This table summarizes gap between filled and empty levels and defect formation energy of 8 point defects in crystals that contain bromine, as computed at the r2SCAN level with GPAW 26.7.0.

| crystal | crystal structure | defect | gap between filled and empty levels (eV) | defect formation energy (eV) |
|---|---|---|---|---|
| Cs2BrCl | P4/mmm | Cl-on-Br antisite, cell of 32 atoms | 5.44 | -0.26 |
| Na3BrCl2 | I4/mmm | Na vacancy (next to 4 Br and 2 Cl), cell of 29 atoms | 0.00 | 4.98 |
| AgBr | rock salt | Ag interstitial, cell of 33 atoms | 0.00 | 1.97 |
| KBr | CsCl type | H interstitial, cell of 33 atoms | 2.45 | 2.49 |
| CsK3IBr3 | Pm-3m | Cs vacancy, cell of 31 atoms | 0.00 | 5.31 |
| Ca2BrN | R-3m | Ca vacancy, cell of 27 atoms | 0.53 | 5.03 |
| RbAuIBr2 | P-1 | Au-on-I antisite, cell of 30 atoms | 0.64 | 1.53 |
| PbHBrO | Pnma | Pb vacancy, cell of 31 atoms | 0.57 | 4.81 |

In general, gap between filled and empty levels falls as defect formation energy rises in this set. For the Ca vacancy in Ca2BrN and the Ag interstitial in AgBr, the trend is reversed: 5.03 eV against 1.97 eV in defect formation energy, but 0.53 eV against 0.00 eV in gap between filled and empty levels, so the gap between filled and empty levels of the Ca vacancy in Ca2BrN is larger.

Only neutral defects are treated, and each energy refers to exchange of atoms with the pure elements.